Computed surface energy and density of states near the Fermi level of films with (010) faces that contain indium

The surface energy and density of states near the Fermi level given here for 12 films with (010) faces that contain indium came from PBEsol calculations run in VASP.

| crystal | crystal structure | film | surface energy (J/m²) | DOS within 0.2 eV of the Fermi level (states/eV per atom) |
|---|---|---|---|---|
| MgIn2Sb(010) | Cm | 10.3 Å | 0.480 | 0.415 |
| InAu3BiSb(010) | P2_1/m | 4.1 Å | 0.507 | 0.430 |
| In4AuPdSb4(010) | C222 | 17.7 Å | 0.410 | 0.439 |
| InAgSn(010) | Amm2 | 5.2 Å | 0.650 | 0.501 |
| MgIn2(010) | C2/m | 6.5 Å | 0.653 | 0.564 |
| In5Sn(010) | C2/m | 3.4 Å | 0.518 | 0.581 |
| InPb(010) | C2/m | 3.4 Å | 0.503 | 0.603 |
| BaAl2In2(010) | Imm2 | 7.1 Å | 0.734 | 0.650 |
| LuYInNi2(010) | Amm2 | 7.7 Å | 1.540 | 0.784 |
| InCoAuBi(010) | Pmn2_1 | 7.1 Å | 0.969 | 0.857 |
| ZrHfIn2(010) | P2_1/m | 8.2 Å | 1.539 | 0.946 |
| HfIn(010) | Pnma | 6.1 Å | 1.476 | 1.103 |

A higher density of states near the Fermi level tended to go with a higher surface energy in this table. Not every pair followed it. InPb(010) had a higher density of states near the Fermi level than InAgSn(010) (0.603 states/eV per atom against 0.501 states/eV per atom), but a surface energy of 0.503 J/m², which was lower than the 0.650 J/m² of InAgSn(010). Likewise, HfIn(010) had a higher density of states near the Fermi level than LuYInNi2(010), 1.103 states/eV per atom compared with 0.784 states/eV per atom. Its surface energy, at 1.476 J/m², was nevertheless lower than the 1.540 J/m² recorded for LuYInNi2(010). Of all entries, HfIn(010) had the highest density of states near the Fermi level, at 1.103 states/eV per atom, and MgIn2Sb(010) the lowest, at 0.415 states/eV per atom.